The table lists the band gap, density and volume per atom of 10 crystals of space group I-4m2, calculated with PBE in VASP. The mean atomic mass is given for reference. It comes from the formula, not from the calculations.

```
crystal    band gap (eV)  density (g/cm³)  volume per atom (Å³)  mean atomic mass (u)
Ca8H                0.00             1.58                  37.6                    36
Al2InSb3            0.57             4.60                  32.1                    89
SrCl2               3.30             3.00                  29.2                    53
Al3In2As5           0.69             4.42                  25.7                    69
GaIn2P3             0.62             4.43                  24.5                    65
Ga2InP3             0.98             4.25                  22.6                    58
Mg8H                0.00             1.73                  20.8                    22
Ga8H                0.00             5.88                  17.5                    62
Al2B3P5             0.62             2.65                  15.1                    24
AlB2P3              0.63             2.71                  14.5                    24
```

For these crystals, the mean atomic mass is not a useful indicator of the band gap. Mean band gap: 0.00 eV for the 3 crystals that contain hydrogen, 1.06 eV for the rest.